# A table of band gap and density for crystals of four elements

Here we have 6 crystals of four elements. For each one the table gives the band gap and density. These are calculated values, from PBEsol runs in Quantum ESPRESSO 7.5.

| crystal | structure | band gap (eV) | density (g/cm³) |
|---|---|---|---|
| Ba3TiAl2O8 | Cm | 2.390 | 5.2 |
| ZnCd3Se2S2 | Pmm2 | 0.749 | 5.2 |
| ZrHf2MoN4 | P-6m2 | 0.000 | 10.9 |
| Sr2InTlCd4 | R-3m | 0.000 | 7.7 |
| In2CuAg9Sn4 | Cm | 0.000 | 9.6 |
| Ta2Nb2WB5 | R-3m | 0.000 | 11.2 |

The band gap and the density tend to move in opposite directions in this table. A crystal with a larger band gap will most often have a lower density. A few may break the pattern.